# Computed effective hole mass and effective electron mass of crystals that contain arsenic

This table holds calculated effective hole mass and effective electron mass for 7 crystals that contain arsenic. The calculations used MS2 and were run in VASP 6.6.1. Before these calculations, I relaxed the crystal structures with PBE. Mean atomic masses are taken from the formulas and are not calculated results.

```
crystal,hole mass (mₑ),electron mass (mₑ),mean atomic mass (u)
In3AsP2 (C222_1),0.099,0.04,80.22
In3AsP2 (Imm2),0.093,0.04,80.22
AlGaIn2As2P2 (Pm),0.143,0.07,67.27
AlGaIn2As2P2 (P1),0.165,0.08,67.27
AlInAsP (Pm),0.208,0.11,61.92
Al5As4P (R3m),0.309,0.33,46.56
CaLiAs (P-62m),0.315,0.32,40.65
```

At the top of the effective hole mass range is CaLiAs with 0.315 mₑ, and at the bottom is In3AsP2 (Imm2) with 0.093 mₑ. Where the effective hole mass is larger, the mean atomic mass is mostly lower.